**Summary of calculated elastic constant C33 and density in crystals of space group P4/mmm that contain molybdenum**

We calculated the elastic constant C33 and density of 11 crystals of space group P4/mmm that contain molybdenum with SevenNet-0, using SevenNet 0.13.0, and collect the results here. The column with the mean atomic mass needs no calculation, since it follows from the formula.

| crystal | mean atomic mass (u) | C33 (GPa) | density (g/cm³) |
|---|---|---|---|
| Nb4WMo5 | 104 | 276.18 | 10.193 |
| AlRu2Mo | 81 | 331.63 | 9.452 |
| HfNbRu2Mo4 | 107 | 244.00 | 10.955 |
| W3MoO12 | 52 | 570.63 | 6.060 |
| TiCo6Mo | 62 | 228.51 | 8.879 |
| TaMoC2 | 75 | 494.25 | 11.436 |
| CrNi2Mo | 66 | 346.60 | 8.982 |
| HfTa2NbMo4 | 127 | 262.45 | 12.209 |
| Co6WMo | 79 | 353.65 | 11.311 |
| Al5CuWMo | 60 | 238.17 | 6.707 |
| Nb3Co12Mo | 68 | 286.26 | 9.313 |

The mean atomic mass and the elastic constant C33 do not show any clear connection across these crystals. In this table, W3MoO12 has the highest elastic constant C33, at 570.63 GPa, and TiCo6Mo the lowest, at 228.51 GPa.